The following table gives the mean nearest-neighbour distance and density of 19 crystals of two elements, as calculated with PET-OMat-S in UPET. The column for the mean atomic mass was determined by the formula of each compound, not by the calculations.

| crystal | mean atomic mass (u) | mean nearest-neighbour distance (Å) | density (g/cm³) |
|---|---|---|---|
| NbW (Imma) | 138.4 | 2.779 | 13.407 |
| MnSi (P2_13) | 41.5 | 2.290 | 5.965 |
| InNi3 (Pmmm) | 72.7 | 2.510 | 9.231 |
| ZnIn2 (I4/mcm) | 98.3 | 2.922 | 7.031 |
| ZrCd2 (I4/mmm) | 105.3 | 3.112 | 8.095 |
| HfPt3 (P6_3/mmc) | 190.9 | 2.826 | 19.400 |
| FeGe (NiAs type) | 64.2 | 2.433 | 7.961 |
| InPd (CsCl type) | 110.6 | 2.864 | 10.153 |
| SrSe (rock salt) | 83.3 | 3.152 | 4.415 |
| FeCo2 (C2/m) | 57.9 | 2.469 | 8.617 |
| Fe3Sn (Cu3Au type) | 71.6 | 2.688 | 8.656 |
| Nb2O5 (Pmmn) | 38.0 | 1.883 | 4.290 |
| Ni2Ge3 (P-3m1) | 67.1 | 2.477 | 7.425 |
| AlPt (P4/mmm) | 111.0 | 2.684 | 12.492 |
| Li2Ga (P-62m) | 27.9 | 2.667 | 2.872 |
| NiS2 (Pa-3) | 40.9 | 2.176 | 4.606 |
| Si3N4 (P31c) | 20.0 | 1.740 | 3.120 |
| MoO3 (P6/mmm) | 36.0 | 1.909 | 3.942 |
| IrW (Pmma) | 188.0 | 2.736 | 20.555 |

Of the crystals in the table, SrSe had the largest mean nearest-neighbour distance, at 3.152 Å, and Si3N4 the smallest, at 1.740 Å. A tendency was apparent for the mean atomic mass to be higher in crystals whose mean nearest-neighbour distance was larger. A comparison of SrSe and IrW gave a contrary result: SrSe had a larger mean nearest-neighbour distance (3.152 Å, against 2.736 Å for IrW), but its mean atomic mass was lower (83.3 u, against 188.0 u). For AlPt and IrW, the mean nearest-neighbour distance nearly coincided (2.684 Å against 2.736 Å), but the mean atomic mass did not (111.0 u against 188.0 u).